The table lists the mean nearest-neighbour distance, density and density of states near the Fermi level of 19 crystals of three elements, calculated with PBEsol in VASP. Mean atomic masses are given for reference. They follow from the chemical formulas and are not results of the calculations.

| crystal | mean nearest-neighbour distance (Å) | density (g/cm³) | DOS within 0.2 eV of the Fermi level (states/eV per atom) | mean atomic mass (u) |
|---|---|---|---|---|
| LiFeSe2 (P6_3mc) | 2.46 | 5.64 | 0.9 | 55 |
| LiZn2Ir (Heusler) | 2.58 | 10.35 | 0.3 | 82 |
| NiMoP2 (P-3m1) | 2.31 | 6.85 | 0.3 | 54 |
| CaIn2Sn (P4/mmm) | 3.25 | 6.38 | 0.5 | 97 |
| CaMnPb (P4/nmm) | 2.95 | 6.73 | 0.8 | 101 |
| Pd4GeSn (P-6m2) | 2.61 | 10.97 | 0.5 | 103 |
| LaIrGe (I4_1md) | 2.65 | 10.11 | 0.5 | 135 |
| TiAl4Ni (Amm2) | 2.58 | 4.13 | 0.5 | 36 |
| Pd4Si3Ge (R3) | 2.55 | 8.41 | 0.3 | 73 |
| Al6Cu2Ru (P-3m1) | 2.48 | 4.49 | 0.4 | 43 |
| CoNiSi2 (P2_1) | 2.32 | 6.69 | 0.4 | 43 |
| AlMoB3 (Cm) | 1.97 | 5.11 | 0.1 | 31 |
| MnCrTe2 (Pmma) | 2.77 | 7.10 | 0.6 | 91 |
| TiPd4Ge (P-6m2) | 2.56 | 10.26 | 0.7 | 91 |
| Cd2TeSe (P4/nmm) | 2.81 | 7.21 | 0.3 | 108 |
| In4Ag3Sn (Pm) | 2.86 | 8.42 | 0.4 | 113 |
| Al4CuRu (R-3m) | 2.50 | 4.65 | 0.4 | 45 |
| In2Cu3Au (P-6m2) | 2.60 | 10.63 | 0.2 | 103 |
| InAgSe2 (R3m) | 2.58 | 5.75 | 0.2 | 95 |

The highest density in the table belongs to Pd4GeSn (10.97 g/cm³), the lowest to TiAl4Ni (4.13 g/cm³). There is a tendency for a higher density to go with a higher mean atomic mass. LiZn2Ir and CaMnPb go against this tendency. The density of LiZn2Ir is higher (10.35 g/cm³ against 6.73 g/cm³), while its mean atomic mass is lower: 82 u against 101 u. CaMnPb is less dense than LiZn2Ir even though its atoms are heavier. The reason is the volume per atom, which is 24.8 Å³ for CaMnPb and 13.2 Å³ for LiZn2Ir. Since density is mean atomic mass divided by this volume, the larger volume outweighs the heavier atoms. With 6.73 g/cm³ and 6.69 g/cm³, CaMnPb and CoNiSi2 are nearly matched in density. In mean atomic mass, however, they differ clearly: 101 u for CaMnPb and 43 u for CoNiSi2. Taking the 4 crystals that contain aluminium as a group, their mean density is 4.60 g/cm³. The remaining crystals average 8.10 g/cm³.